Values of formation energy and density for 14 crystals of space group R3m that contain sulfur are given below. They were calculated with UPET at the PET-OMat-S level. Mean atomic masses are given from the formula and are not calculation results.

```
crystal      formation energy (eV/atom)  density (g/cm³)  mean atomic mass (u)
Hg2Pb3Se2S3                      -0.305            8.167                 127.7
Pb5Te2Se2S                       -0.490            7.818                 148.1
Hg5Se2S3                         -0.145            7.326                 125.7
InAgS2                           -0.366            5.288                  71.7
KLuTeS                           -1.579            5.232                  93.4
In4CdAs4S                        -0.305            5.161                  90.3
Cd5Se2S3                         -0.631            4.910                  81.6
Cd5SeS4                          -0.639            4.753                  76.9
Zn5Se2S3                         -0.764            4.479                  58.1
ZnBeTeS                          -0.475            4.477                  58.5
Zn2Cd3S5                         -0.686            4.403                  62.8
MgZn3SeS3                        -0.930            3.772                  49.4
Mg5TeSe2S2                       -1.210            2.930                  47.1
Mg5Te2S3                         -1.142            2.880                  47.3
```

A higher mean atomic mass tends to go with a higher density. This is a tendency, not a strict rule. Compare In4CdAs4S with InAgS2. The mean atomic mass is 90.3 u for In4CdAs4S and 71.7 u for InAgS2. The density is 5.161 g/cm³ for In4CdAs4S and 5.288 g/cm³ for InAgS2, so In4CdAs4S has the lower density despite its higher mean atomic mass. Another case is Zn2Cd3S5 compared with Zn5Se2S3. Zn2Cd3S5 has the higher mean atomic mass of the two, 62.8 u, while Zn5Se2S3 has 58.1 u. However, the density of Zn2Cd3S5 is 4.403 g/cm³, which is lower than the value for Zn5Se2S3, 4.479 g/cm³. Density equals mean atomic mass over volume per atom. The factor 1.6605 converts u per Å³ into g/cm³.